So far I have finished 9 crystals of space group P-4m2. The table shows their minimum direct gap and density, all calculated with PBE+D3 in Quantum ESPRESSO.

| crystal | minimum direct gap (eV) | density (g/cm³) |
|---|---|---|
| Cs2Sn2Br3Cl3 | 0.70 | 3.7 |
| MgZnTe2 | 1.62 | 4.7 |
| GaAlN2 | 2.75 | 4.7 |
| GaAlSb2 | 0.46 | 4.8 |
| SiSnC2 | 2.06 | 5.4 |
| ZnCdTe2 | 0.86 | 5.7 |
| ZnPbTe2 | 1.31 | 5.9 |
| InBN2 | 0.74 | 6.4 |
| SiPbC2 | 1.04 | 7.8 |

In this table, the minimum direct gap and the density show no clear connection.